The table lists density and mean nearest-neighbour distance for 18 crystals that contain rhenium, calculated with r2SCAN+D3(BJ) in the unnamed plane-wave code. The mean atomic mass depends only on the formula of a crystal and is therefore not part of the calculated results.

| crystal | structure | density (g/cm³) | mean nearest-neighbour distance (Å) | mean atomic mass (u) |
|---|---|---|---|---|
| Ti3ReS8 | Pmm2 | 4.353 | 2.4014 | 49 |
| V3ReS8 | Pmm2 | 4.778 | 2.3441 | 50 |
| TiReMo2S8 | Pmm2 | 5.303 | 2.3897 | 57 |
| ReMo3S8 | Pmm2 | 5.669 | 2.3886 | 61 |
| NbReMoS6 | Cm | 5.781 | 2.3976 | 63 |
| ReSnS4 | P-6m2 | 5.939 | 2.4865 | 72 |
| NbReS4 | P-6m2 | 6.096 | 2.4247 | 68 |
| ReMo3Se2S6 | Cm | 6.175 | 2.4092 | 69 |
| ReMoS4 | P-6m2 | 6.331 | 2.3928 | 68 |
| Sc2ReO5 | P4/n | 6.773 | 1.9774 | 45 |
| ReW2MoS8 | P3m1 | 7.009 | 2.3988 | 76 |
| Y2ReO5 | P4/n | 7.347 | 2.0325 | 56 |
| ReWS4 | P-6m2 | 7.655 | 2.3941 | 83 |
| ReW3S8 | Pmm2 | 7.681 | 2.3929 | 83 |
| ReSeS | P-6m2 | 8.597 | 2.4471 | 99 |
| ReWTe2S2 | P-6m2 | 8.832 | 2.5543 | 115 |
| ReTeS | R3m | 9.293 | 2.4912 | 115 |
| ReTe2 | Pnma | 9.681 | 2.6698 | 147 |

As a rule, though not without exceptions, the density is higher for crystals whose mean atomic mass is higher. The comparison of ReSnS4 with Y2ReO5 runs against the tendency: the mean atomic mass of ReSnS4 is higher (72 u against 56 u), whereas its density is lower (5.939 g/cm³ against 7.347 g/cm³). ReSnS4 is less dense than Y2ReO5 even though its atoms are heavier on average. The reason is that the volume per atom of ReSnS4 is 20.2 Å³, compared with 12.5 Å³ for Y2ReO5, and in the ratio that defines density this larger volume wins out. The highest density in the table belongs to ReTe2 (9.681 g/cm³), the lowest to Ti3ReS8 (4.353 g/cm³).